Collected here are the mean nearest-neighbour distance, minimum direct gap and surface energy of 12 films with (110) faces. None of the values is taken from experiment, since each was obtained in an r2SCAN calculation with VASP.

```
crystal        crystal structure    film  mean nearest-neighbour distance (Å)  minimum direct gap (eV)  surface energy (J/m²)
GaAs(110)            zinc blende   6.0 Å                                 2.44                    1.149                    0.8
SiO2(110)                 rutile  14.8 Å                                 1.74                    4.713                    1.5
CsYHgSe3(110)               Cmcm  12.2 Å                                 2.82                    2.338                    0.3
MgTe(110)            zinc blende  11.5 Å                                 2.75                    3.012                    0.4
Cs2PtBr6(110)              Fm-3m  15.6 Å                                 2.77                    1.564                    0.1
SrSe(110)              rock salt   8.8 Å                                 3.02                    2.457                    0.8
SiN2(110)                   Pa-3   6.3 Å                                 1.59                    1.049                    4.6
NbN(110)                  I4_1md   6.1 Å                                 2.13                    0.423                    3.0
GaCuTe2(110)               I-42d   8.5 Å                                 2.55                    1.367                    0.4
TiO2(110)               P4_2/mnm   6.5 Å                                 1.85                    2.800                    0.5
InN(110)             zinc blende  16.1 Å                                 2.14                    0.387                    1.5
CsCl(110)              CsCl type   8.4 Å                                 3.55                    5.057                    0.2
```

At the upper end of the mean nearest-neighbour distance values stands CsCl(110) with 3.55 Å, and at the lower end stands SiN2(110) with 1.59 Å. As a rule, though not without exceptions, the crystals with a higher surface energy are those with a smaller mean nearest-neighbour distance. One pair that departs from this trend is SrSe(110) and MgTe(110). Although the surface energy of SrSe(110) is higher (0.8 J/m² compared with 0.4 J/m²), its mean nearest-neighbour distance of 3.02 Å is larger than the 2.75 Å found for MgTe(110).